Computed longitudinal speed of sound, transverse speed of sound, Poisson's ratio and Young's modulus, crystals that contain zinc

The table lists the longitudinal speed of sound, transverse speed of sound, Poisson's ratio and Young's modulus of 8 crystals that contain zinc, calculated with HSEsol in the unnamed plane-wave code.

```
crystal       structure  longitudinal speed of sound (km/s)  transverse speed of sound (km/s)  Poisson's ratio  Young's modulus (GPa)
ZnGa2CdCu2S6         P1                                5.24                               2.7             0.32                   87.2
MgZnGe2As4          I-4                                4.92                               2.7             0.28                   91.3
ZnGaCuS3             Cm                                5.54                               2.9             0.31                   97.3
HfZn3Ga3           R-3m                                4.53                               2.6             0.25                  134.8
HfZn3AlGa2         C2/m                                4.77                               2.8             0.24                  140.8
HfZn3Al3           R-3m                                5.22                               3.1             0.24                  141.3
HfZn3Al2Ga         C2/m                                5.00                               2.9             0.23                  143.0
Y3ZnN             Pm-3m                                5.81                               3.6             0.19                  166.2
```

The Young's modulus and the Poisson's ratio tend to move in opposite directions. Where the Young's modulus is higher, the Poisson's ratio is mostly lower. One exception is ZnGaCuS3 against MgZnGe2As4: ZnGaCuS3 has the higher Young's modulus (97.3 GPa against 91.3 GPa), yet its Poisson's ratio is higher (0.31 against 0.28).

The 4 crystals that contain hafnium have a mean Young's modulus of 140.0 GPa. The others average 110.5 GPa. The extremes of Young's modulus are 166.2 GPa for Y3ZnN and 87.2 GPa for ZnGa2CdCu2S6.